Below are 7 crystals of space group Amm2 with their effective electron mass and band gap. The values come from calculations with AM05, run in VASP. All structures had been relaxed with r2SCAN first. That is a different method from the one used here. The mean atomic mass is not a calculated result. It follows from the formula.

| crystal | electron mass (mₑ) | band gap (eV) | mean atomic mass (u) |
|---|---|---|---|
| NaLiNb2Se6 | 0.7 | 0.695 | 68.96 |
| SnAs2H5CI3 | 0.5 | 0.722 | 55.53 |
| YSc3In2N6 | 0.4 | 0.775 | 44.79 |
| NaLiTaNbSe6 | 0.9 | 0.777 | 77.76 |
| SnH5CI3N2 | 0.3 | 0.809 | 45.37 |
| NaLiTa2Se6 | 0.8 | 0.961 | 86.57 |
| Zr2TiPb3O9 | 1.8 | 2.632 | 66.39 |

The effective electron mass ranges from 0.3 mₑ for SnH5CI3N2 to 1.8 mₑ for Zr2TiPb3O9. Crystals with a higher mean atomic mass mostly have a larger effective electron mass. One exception is NaLiTa2Se6. It has a higher mean atomic mass than Zr2TiPb3O9 (86.57 u against 66.39 u), but a smaller effective electron mass (0.8 mₑ against 1.8 mₑ).